Table of band gap and effective electron mass for crystals that contain oxygen

For 14 crystals that contain oxygen I computed band gap and effective electron mass at the WC level in SIESTA 5.4.2. The table gives the values. All structures used here had first been relaxed with r2SCAN. The mean atomic mass is given by the formula and was not part of the calculations.

| crystal | structure | band gap (eV) | mean atomic mass (u) | electron mass (mₑ) |
|---|---|---|---|---|
| V2GaBiO8 | P-1 | 1.93 | 42.4 | 2.055 |
| LuYScAlO6 | R3 | 4.30 | 43.2 | 1.951 |
| SrTiAl2O6 | P4/mmm | 0.39 | 28.5 | 0.868 |
| Ba3HfTi2O9 | Pmm2 | 2.10 | 55.3 | 0.730 |
| Ba2SrTi3O9 | Pm | 1.97 | 43.3 | 0.664 |
| LaLuScAlO6 | R3 | 3.76 | 48.2 | 0.649 |
| Sr3HfTiO7 | I4mm | 1.83 | 50.1 | 0.647 |
| BaGeH2O4 | I-42d | 4.32 | 34.5 | 0.419 |
| Al4CdO7 | C2/c | 3.09 | 27.7 | 0.401 |
| HfSi2SnO8 | Cm | 2.87 | 40.1 | 0.401 |
| MgZn2CdSi2O8 | C2 | 2.61 | 32.3 | 0.344 |
| HfSiSn2O8 | Cmmm | 2.03 | 47.7 | 0.289 |
| SiGeSn2O8 | Cmmm | 1.31 | 38.8 | 0.232 |
| BaSn2PbO6 | P4/mmm | 0.75 | 67.8 | 0.198 |

The largest value of effective electron mass in this set, 2.055 mₑ, is that of V2GaBiO8. The smallest, 0.198 mₑ, is that of BaSn2PbO6. Within this set, the effective electron mass does not follow the band gap in any recognizable manner. Although the band gap of LuYScAlO6 (4.30 eV) is close to that of BaGeH2O4 (4.32 eV), their effective electron masses differ clearly, at 1.951 mₑ and 0.419 mₑ.